Point defects in crystals that contain magnesium, with calculated gap between filled and empty levels and maximum atomic spin moment

Listed below are 10 point defects in crystals that contain magnesium together with their gap between filled and empty levels and maximum atomic spin moment. The values come from AM05 calculations performed in SIESTA 5.4.2. Structural relaxation was carried out beforehand with PBE, and the resulting structures were used without further change.

| crystal | crystal structure | defect | gap between filled and empty levels (eV) | max. spin moment of an atom (μB) |
|---|---|---|---|---|
| MgZnCl4 | – | 25% Cu, sheet | 0.34 | 0.46 |
| MgZnCdO3 | P3m1 | Zn vacancy, cell of 23 atoms | 0.04 | 0.42 |
| MgZn3O4 | Amm2 | Cu-doped, cell of 32 atoms | 0.00 | 0.54 |
| MgZn4O5 | R-3m | Zn vacancy (site 1 of 2), cell of 39 atoms | 0.00 | 0.21 |
| BaMgSe2 | R-3m | Bi-doped, cell of 28 atoms | 0.00 | 0.47 |
| MgSiO3 | R32 | Mg vacancy, cell of 39 atoms | 0.05 | 0.36 |
| MgCdS2 | P3m1 | Cu-doped, cell of 36 atoms | 0.00 | 0.34 |
| MgSeO4 | Cmcm | V-doped, cell of 36 atoms | 0.00 | 0.19 |
| Mg8SeS7 | P3m1 | Mg vacancy (site 7 of 8), cell of 47 atoms | 0.00 | 0.46 |
| Mg4Te3S | P3m1 | H interstitial, cell of 33 atoms | 0.34 | 0.42 |

Of all entries, Cu-doped MgZn3O4 shows the largest maximum atomic spin moment (0.54 μB). At the other end stands V-doped MgSeO4, with 0.19 μB. Within this table, knowing the gap between filled and empty levels of a crystal gives little indication of its maximum atomic spin moment.